**Crystals that contain strontium compared by formation energy, Debye temperature and elastic constant C44**

This table holds formation energy, Debye temperature and elastic constant C44 for 12 crystals that contain strontium. The values come from PET-OMat-S calculations run in UPET 0.3.1.

```
crystal              formation energy (eV/atom)  elastic Debye temperature (K)  C44 (GPa)
SrLi2 (cubic Laves)                        0.01                         122.03          5
Sr2SbCl (P3m1)                            -1.60                         142.19          4
SrMg2Bi2 (P-3m1)                          -0.56                         195.96         22
SrLi2Ga (R-3m)                            -0.19                         196.90         10
SrCdGe (P-6m2)                            -0.42                         220.87         18
SrZrPI (R3m)                              -1.07                         230.07         22
SrSnSe2 (R-3m)                            -1.21                         239.45         36
Sr4TeSe3 (Pm-3m)                          -1.96                         243.03         19
Sr3PCl3 (Pm-3m)                           -2.16                         283.30         16
SrLiAs (P-6m2)                            -0.94                         288.04         16
SrSi2 (P4_332)                            -0.34                         344.69         41
SrLi2Si2 (I4/mmm)                         -0.31                         412.34         40
```

Of all entries, SrLi2 has the highest formation energy (0.01 eV/atom) and Sr3PCl3 the lowest formation energy (-2.16 eV/atom). For these crystals, the formation energy and the Debye temperature show no evident connection.